### Table of Debye temperature, longitudinal speed of sound and refractive index for crystals that contain aluminium

Here we collect the Debye temperature, longitudinal speed of sound and refractive index of 13 crystals that contain aluminium. The values come from calculations with PBEsol, run in VASP.

```
crystal     structure  elastic Debye temperature (K)  longitudinal speed of sound (km/s)  long-wavelength refractive index
Al3InP4         P-43m                            438                               6.672                             2.989
YAlO3             R-3                            567                               7.487                             2.001
Zn2Al3InO8       R-3m                            635                               7.595                             1.943
Zn2AlAgS4       I-42m                            321                               5.282                             2.481
Sc2AlGa3N6       P2/m                            742                               8.359                             2.979
Al2AsP            R3m                            443                               6.659                             2.983
Al2GaB3N6        P31m                            974                              10.491                             2.262
AlS              Pnnm                            317                               4.857                             2.465
AlGa4P5         I-4m2                            447                               6.371                             3.183
LuAl2InO6          R3                            569                               6.497                             2.029
ScAlN2            R3m                            592                               8.471                             2.454
AlGaO3            R-3                            749                               8.575                             1.942
NaLi3Al4O8         C2                            619                               7.590                             1.655
```

There is a trend between the longitudinal speed of sound and the Debye temperature. Crystals with a higher longitudinal speed of sound mostly show a higher Debye temperature. An exception is Al3InP4. Its longitudinal speed of sound of 6.672 km/s is higher than the 6.371 km/s of AlGa4P5. Its Debye temperature of 438 K is lower than the 447 K of AlGa4P5. Among these crystals, 3 contain nitrogen. Their mean longitudinal speed of sound is 9.107 km/s. For the rest it is 6.758 km/s. The lowest longitudinal speed of sound belongs to AlS (4.857 km/s). The highest belongs to Al2GaB3N6 (10.491 km/s).